Calculated mean nearest-neighbour distance and net spin moment per atom of crystals of space group Im-3m

VASP calculations at the PBE level gave the mean nearest-neighbour distance and net spin moment per atom of 18 crystals of space group Im-3m shown in the table.

| crystal | mean nearest-neighbour distance (Å) | net moment per atom (μB) |
|---|---|---|
| Hf4Ni7Ge6 | 2.54 | 0.002 |
| Fe7Pd | 2.52 | 2.330 |
| Hf4Co7Ge6 | 2.51 | 0.000 |
| CoRu7 | 2.62 | 0.562 |
| HfAl3Co4 | 2.55 | 0.105 |
| Zn4Fe3Cu | 2.56 | 0.000 |
| Au7Mo | 2.86 | 0.470 |
| Mn3Zn4Cu | 2.61 | 0.000 |
| Zn4Cr3Cu | 2.64 | 0.000 |
| Fe5Mo3 | 2.57 | 1.168 |
| Mn3Fe5 | 2.44 | 1.722 |
| AlFe3Co4 | 2.47 | 1.764 |
| Fe5W3 | 2.57 | 1.101 |
| FeMo7 | 2.71 | 0.241 |
| FeAu7 | 2.83 | 0.393 |
| MnAl4 | 2.43 | 0.000 |
| Ta4Co7Ge6 | 2.49 | 0.272 |
| Fe7Ni | 2.47 | 2.247 |

The values show no clear connection between mean nearest-neighbour distance and net spin moment per atom. The mean net spin moment per atom is 1.218 μB for the 9 crystals that contain iron and 0.157 μB for all other crystals in the table.